Here we compare 10 niobium vacancies by their density of states near the Fermi level, outward shift of the neighbours and maximum shift of a host atom. Every value comes from a PBEsol calculation in VASP.

```json
[
  {"crystal": "NbSe2", "crystal structure": "–", "defect": "Nb vacancy, sheet, cell of 35 atoms", "DOS within 0.4 eV of the Fermi level (states/eV per atom)": 0.486, "mean outward shift of neighbours (Å)": -0.08, "max. shift of a host atom (Å)": 0.1},
  {"crystal": "HfNb3C4", "crystal structure": "R-3m", "defect": "Nb vacancy (site 1 of 2), cell of 31 atoms", "DOS within 0.4 eV of the Fermi level (states/eV per atom)": 0.305, "mean outward shift of neighbours (Å)": 0.05, "max. shift of a host atom (Å)": 0.1},
  {"crystal": "Nb7MoN8", "crystal structure": "Pmm2", "defect": "Nb vacancy (site 2 of 5), cell of 31 atoms", "DOS within 0.4 eV of the Fermi level (states/eV per atom)": 0.291, "mean outward shift of neighbours (Å)": 0.04, "max. shift of a host atom (Å)": 0.1},
  {"crystal": "Nb3MoN4", "crystal structure": "Pmm2", "defect": "Nb vacancy (site 3 of 3), cell of 31 atoms", "DOS within 0.4 eV of the Fermi level (states/eV per atom)": 0.256, "mean outward shift of neighbours (Å)": 0.08, "max. shift of a host atom (Å)": 0.1},
  {"crystal": "Nb2CN", "crystal structure": "R-3m", "defect": "Nb vacancy, cell of 27 atoms", "DOS within 0.4 eV of the Fermi level (states/eV per atom)": 0.338, "mean outward shift of neighbours (Å)": 0.04, "max. shift of a host atom (Å)": 0.1},
  {"crystal": "NbMo", "crystal structure": "Cmm2", "defect": "Nb vacancy (site 3 of 3), cell of 23 atoms", "DOS within 0.4 eV of the Fermi level (states/eV per atom)": 0.801, "mean outward shift of neighbours (Å)": -0.03, "max. shift of a host atom (Å)": 0.1},
  {"crystal": "NbPbO3", "crystal structure": "cubic perovskite", "defect": "Nb vacancy, cell of 39 atoms", "DOS within 0.4 eV of the Fermi level (states/eV per atom)": 0.256, "mean outward shift of neighbours (Å)": 0.07, "max. shift of a host atom (Å)": 0.3},
  {"crystal": "NbW3Mo3", "crystal structure": "R3m", "defect": "Nb vacancy, cell of 27 atoms", "DOS within 0.4 eV of the Fermi level (states/eV per atom)": 0.550, "mean outward shift of neighbours (Å)": -0.03, "max. shift of a host atom (Å)": 0.0},
  {"crystal": "NbN", "crystal structure": "NiAs type", "defect": "Nb vacancy, cell of 35 atoms", "DOS within 0.4 eV of the Fermi level (states/eV per atom)": 0.265, "mean outward shift of neighbours (Å)": 0.09, "max. shift of a host atom (Å)": 0.1},
  {"crystal": "NbWSi4", "crystal structure": "Cmmm", "defect": "Nb vacancy, cell of 35 atoms", "DOS within 0.4 eV of the Fermi level (states/eV per atom)": 0.295, "mean outward shift of neighbours (Å)": -0.08, "max. shift of a host atom (Å)": 0.1}
]
```

Sort the crystals by outward shift of the neighbours, and their densities of states near the Fermi level mostly run the other way. With an outward shift of the neighbours of 0.04 Å, the Nb vacancy in Nb2CN outranks the Nb vacancy in NbWSi4 at -0.08 Å. Its density of states near the Fermi level, however, comes out higher: 0.338 states/eV per atom for the Nb vacancy in Nb2CN against 0.295 states/eV per atom for the Nb vacancy in NbWSi4. Another exception involves the Nb vacancy in NbMo and the Nb vacancy in NbSe2. The outward shift of the neighbours of the Nb vacancy in NbMo is larger, at -0.03 Å compared with -0.08 Å, but its density of states near the Fermi level is higher: 0.801 states/eV per atom versus 0.486 states/eV per atom. Among the crystals, 4 contain nitrogen. Their mean density of states near the Fermi level is 0.287 states/eV per atom, against 0.449 states/eV per atom for all the others.